For 8 films that contain nickel, the density of states near the Fermi level and work function were calculated with r2SCAN, using VASP. The results are collected in the following table. The crystal structures had been relaxed beforehand with PBE.

```
crystal,crystal structure,film,DOS within 0.2 eV of the Fermi level (states/eV per atom),work function (eV)
LiNiO2(001),I4_1/amd,6.2 Å,0.5,5.0
Fe2NiRu(110),P4/mmm,6.3 Å,0.6,4.8
NiPtGe2(010),Pmc2_1,12.1 Å,0.5,4.8
NiGe(010),Pmmn,8.4 Å,0.3,4.8
MnNiAs(110),half-Heusler,10.0 Å,0.4,4.5
NiSi(001),Pnma,11.3 Å,0.4,4.5
LaNiIrAs2(100),P4/nmm,4.4 Å,0.5,3.8
YAlNi(10-10),P-62m,6.0 Å,0.8,2.9
```

Of all the crystals listed, YAlNi(10-10) had the highest density of states near the Fermi level and NiGe(010) the lowest. The values of the work function were scattered without a clear pattern when set against the density of states near the Fermi level.